## Computed values: band gap, density and lattice parameter a of crystals of space group R-3c that contain oxygen

This table holds calculated band gap, density and lattice parameter a for 13 crystals of space group R-3c that contain oxygen. The method was PBEsol, run in SIESTA. Mean atomic mass depends only on the formula. It is not a result of the calculations.

```
crystal  band gap (eV)  density (g/cm³)  a (Å)  mean atomic mass (u)
AlBO3            5.737              3.6   4.49                 17.16
VBO3             0.000              4.2   4.61                 21.95
MgCO3            4.888              3.0   4.67                 16.86
FeCO3            0.000              4.1   4.69                 23.17
ScBO3            4.283              3.5   4.76                 20.75
InBO3            2.728              5.4   4.88                 34.73
LuBO3            5.014              6.9   4.91                 46.76
LiOsO3           0.000              8.3   5.12                 49.03
LiNbO3           2.416              4.6   5.22                 29.57
YAlO3            5.044              5.4   5.27                 32.78
Sc2O3            4.173              4.0   5.32                 27.58
TaAgO3           1.748              9.3   5.50                 67.36
La2O3            3.717              6.3   6.21                 65.16
```

The lattice parameter a is largest for La2O3 and smallest for AlBO3. The values are 6.21 Å and 4.49 Å. The lattice parameter a tends to follow the mean atomic mass. It is mostly larger where the mean atomic mass is higher. Check LuBO3 and Sc2O3 for yourself. LuBO3 has the higher mean atomic mass (46.76 u, against 27.58 u for Sc2O3), yet its lattice parameter a (4.91 Å) is smaller than that of Sc2O3 (5.32 Å). InBO3 and LiNbO3 form another exception. InBO3 has the higher mean atomic mass, 34.73 u against 29.57 u. Its lattice parameter a is nonetheless smaller, 4.88 Å against 5.22 Å. Split the table in two. The 5 crystals that contain boron average 4.73 Å in lattice parameter a. The others average 5.25 Å.